This table covers 13 crystals of four elements. It shows density of states near the Fermi level and mean nearest-neighbour distance. These were computed with LDA, using CP2K 2026.2.

```
crystal      structure  DOS within 0.2 eV of the Fermi level (states/eV per atom)  mean nearest-neighbour distance (Å)
Zn2GaCuSe4         R3m                                                        0.2                                 2.39
Al2InBiAs2        P3m1                                                        0.2                                 2.54
Si3GeSn2C4         R3m                                                        0.1                                 1.97
Cd3SnTe2Se2       P4mm                                                        0.3                                 2.83
Zr6Al2CO          C2/m                                                        0.6                                 2.37
GaIn2Te2Se        Immm                                                        0.3                                 2.87
Al2InAsN4        P-42m                                                        0.1                                 1.96
CsLaNi4As4        C2/m                                                        0.6                                 2.48
YScBN3            I4mm                                                        0.1                                 1.66
KYCu2O4           Amm2                                                        0.2                                 1.97
Al2B2SbN3         Amm2                                                        0.2                                 1.65
FeCuTeSe          Pmm2                                                        0.8                                 2.43
Ge2Sn2Pb3C3        R3m                                                        0.2                                 2.33
```

Compare mean nearest-neighbour distance and density of states near the Fermi level. In most cases, the crystal with the larger mean nearest-neighbour distance also has the higher density of states near the Fermi level. Al2InBiAs2 and Zr6Al2CO are one exception. The mean nearest-neighbour distance of Al2InBiAs2 is larger (2.54 Å against 2.37 Å). But its density of states near the Fermi level is lower (0.2 states/eV per atom against 0.6 states/eV per atom). Compare also Si3GeSn2C4 with Al2B2SbN3. The mean nearest-neighbour distance is larger for Si3GeSn2C4 (1.97 Å) than for Al2B2SbN3 (1.65 Å). The density of states near the Fermi level of Si3GeSn2C4 (0.1 states/eV per atom) is nevertheless lower than that of Al2B2SbN3 (0.2 states/eV per atom). The largest mean nearest-neighbour distance in the table belongs to GaIn2Te2Se. The smallest belongs to Al2B2SbN3. The mean nearest-neighbour distance of Zn2GaCuSe4 is 2.39 Å. For FeCuTeSe, it is 2.43 Å, nearly the same. But the density of states near the Fermi level values are 0.2 states/eV per atom and 0.8 states/eV per atom. These results say nothing about whether each crystal can be made. Some of them exist only on paper.